### The band gap and effective electron mass of crystals of space group Fddd

For 6 crystals of space group Fddd, the band gap and effective electron mass were calculated with WC, using SIESTA. The table collects the results. Before these calculations, all structures were relaxed with a different method, PBE. Unlike the other columns, the mean atomic mass comes from the chemical formula, not from the calculations.

```json
[
  {"crystal": "Mn2HgO4", "mean atomic mass (u)": 53.49, "band gap (eV)": 0.4, "electron mass (mₑ)": 0.428},
  {"crystal": "MgMn2O4", "mean atomic mass (u)": 28.31, "band gap (eV)": 1.0, "electron mass (mₑ)": 0.979},
  {"crystal": "K2Pd3Te4", "mean atomic mass (u)": 100.87, "band gap (eV)": 0.3, "electron mass (mₑ)": 0.446},
  {"crystal": "Mn2CdO4", "mean atomic mass (u)": 40.90, "band gap (eV)": 0.8, "electron mass (mₑ)": 0.850},
  {"crystal": "SrMn2O4", "mean atomic mass (u)": 37.36, "band gap (eV)": 1.8, "electron mass (mₑ)": 1.458},
  {"crystal": "CaMn2O4", "mean atomic mass (u)": 30.56, "band gap (eV)": 1.5, "electron mass (mₑ)": 1.322}
]
```

The largest band gap belongs to SrMn2O4 (1.8 eV), the smallest band gap to K2Pd3Te4 (0.3 eV). There is a tendency for the effective electron mass to be larger in crystals whose band gap is larger.

The tendency does not hold for Mn2HgO4 and K2Pd3Te4. The band gap of Mn2HgO4 is larger (0.4 eV against 0.3 eV), but its effective electron mass is smaller (0.428 mₑ against 0.446 mₑ). The band gap grows step by step along MgMn2O4 1.0 eV, CaMn2O4 1.5 eV, SrMn2O4 1.8 eV, where a single element moves down its group.